**Results for crystals that contain sulfur: shear modulus, elastic constant C33 and elastic constant C11**

Collected below are the shear modulus, elastic constant C33 and elastic constant C11 of 17 crystals that contain sulfur, obtained from PBEsol calculations carried out with SIESTA.

```
crystal     structure  shear modulus (GPa)  C33 (GPa)  C11 (GPa)
GeS2            I-42d                14.43      46.12       39.4
Mg2Cd3TeS4      I-4m2                14.15      56.67       84.4
MgCdS2          I-42d                16.95      75.91       73.9
Zn2Cd3TeS4      I-4m2                18.12      77.43       97.2
ZrSn3S8          R-3m                24.39      79.66       76.7
CdAg2SiS4       I-42m                16.11      85.20       82.2
Cd8Te4SeS3       P3m1                12.07      85.89       68.8
MgCd2SeS2        P3m1                15.85      87.59       83.6
CdHgS2           P3m1                14.01      91.19       82.0
Mg2TeS         P4/mmm                41.15     127.92      115.0
Zn2SeS           P3m1                27.43     132.80      109.8
NaGaS2         I4/mcm                19.87     133.85       54.6
Sn2TeS         P4/mmm                30.18     141.89       93.5
Zn2SeS         P4/mmm                52.98     174.10      163.4
MgNi4S6           R-3                37.38     184.72      171.7
Ti4CdP4S       I4/mmm                22.16     290.16      127.8
TaSF2          P4/mmm                48.71     397.85      286.8
```

The table shows a general tendency for the elastic constant C11 to rise with the elastic constant C33, even if individual crystals depart from it. The tendency is not without exceptions. Thus NaGaS2 has a higher elastic constant C33 than Zn2Cd3TeS4 (133.85 GPa against 77.43 GPa), yet its elastic constant C11 is lower: 54.6 GPa compared with 97.2 GPa. No crystal in the table exceeds TaSF2 in elastic constant C33 (397.85 GPa), and none falls below GeS2 (46.12 GPa).